SevenNet-0 calculations performed in SevenNet provide the lattice parameter a, maximum zone-centre phonon frequency without LO shift and shear modulus of the 7 crystals of space group Pmmm that contain ruthenium collected here.

```
crystal    a (Å)  max. phonon at Γ, no LO shift (cm⁻¹)  shear modulus (GPa)
NiPtRhRu   3.757                                203.85                   75
NiPtIrRu   3.757                                193.29                   72
NiPdPtRu   3.797                                201.00                   70
MnNiPtRu   3.562                                217.20                   65
TiIrRu2O8  3.112                                711.00                   63
IrRu2MoO8  3.131                                648.39                   61
AlRhRu     2.838                                400.53                   35
```

Lattice parameter a and maximum zone-centre phonon frequency without LO shift are negatively correlated in this set: crystals whose lattice parameter a is larger mostly have a lower maximum zone-centre phonon frequency without LO shift. This does not apply to every pair. NiPdPtRu has a larger lattice parameter a than NiPtIrRu (3.797 Å and 3.757 Å) and nevertheless a higher maximum zone-centre phonon frequency without LO shift (201.00 cm⁻¹ and 193.29 cm⁻¹). Separating the 4 crystals that contain nickel from the others gives mean maximum zone-centre phonon frequencies without LO shift of 203.83 cm⁻¹ and 586.64 cm⁻¹, respectively.